# Table of densities of states near the Fermi level for crystals that contain gallium

The table below lists densities of states near the Fermi level for 8 crystals that contain gallium, calculated with optB88-vdW in VASP 6.6.1. All structures had been relaxed with r2SCAN before these calculations. The mean atomic mass column is derived from the formula and was not calculated.

| crystal | DOS within 0.2 eV of the Fermi level (states/eV per atom) | mean atomic mass (u) |
|---|---|---|
| CaGa2 (P6_3/mmc) | 0.12 | 60 |
| GaMo2C (P6_3/mmc) | 0.58 | 68 |
| GaSb (P4/mmm) | 0.56 | 96 |
| TiGa5Cu2 (I4/mmm) | 0.33 | 65 |
| AlGa4Sb4N (R3m) | 0.13 | 81 |
| AlGa4As4N (R3m) | 0.04 | 62 |
| ScGaIn2N4 (I-4m2) | 0.01 | 50 |
| Mn2GaAgTe4 (I-42m) | 0.14 | 100 |

GaMo2C has the highest density of states near the Fermi level, 0.58 states/eV per atom, and ScGaIn2N4 the lowest, 0.01 states/eV per atom. In most pairs of crystals, the one with the higher density of states near the Fermi level also has the higher mean atomic mass. Compare GaMo2C and Mn2GaAgTe4: GaMo2C has the higher density of states near the Fermi level (0.58 states/eV per atom, 0.14 states/eV per atom), yet its mean atomic mass of 68 u is lower than that of Mn2GaAgTe4, 100 u. The same deviation appears for TiGa5Cu2 and AlGa4Sb4N. With 0.33 states/eV per atom against 0.13 states/eV per atom, the density of states near the Fermi level of TiGa5Cu2 is higher. Its mean atomic mass, 65 u, is nevertheless lower than that of AlGa4Sb4N, 81 u. The 3 crystals that contain nitrogen have a mean density of states near the Fermi level of 0.06 states/eV per atom. The others average 0.35 states/eV per atom.

These calculations do not show whether all of these crystals can be made. Some exist only on paper.